**Calculated net spin moment per atom, degree of spin polarisation near the Fermi level and density of states near the Fermi level of elemental crystals**

This entry gives the calculated net spin moment per atom, degree of spin polarisation near the Fermi level and density of states near the Fermi level for 6 elemental crystals, obtained with WC in Quantum ESPRESSO.

```
crystal     net moment per atom (μB)  degree of spin polarisation (%)  DOS within 0.2 eV of the Fermi level (states/eV per atom)
Ni (hcp)                         0.6                             82.5                                                      1.991
Co (bcc)                         1.7                             80.2                                                      1.470
Ni (fcc)                         0.7                             79.4                                                      1.617
Co (Fd-3m)                       1.7                             75.9                                                      1.158
Ni (bcc)                         0.5                             64.5                                                      1.714
Fe (bcc)                         2.2                             47.3                                                      0.928
```

Ni (hcp) shows the highest density of states near the Fermi level in the table, at 1.991 states/eV per atom, while Fe shows the lowest density of states near the Fermi level, at 0.928 states/eV per atom. As a rule, the net spin moment per atom is smaller where the density of states near the Fermi level is higher, with some exceptions. Compared with Ni (bcc), Ni (hcp) has a higher density of states near the Fermi level (1.991 states/eV per atom against 1.714 states/eV per atom) and still a net spin moment per atom that is larger (0.6 μB against 0.5 μB). The mean density of states near the Fermi level is 1.774 states/eV per atom for the 3 crystals that contain nickel and 1.185 states/eV per atom for all other entries.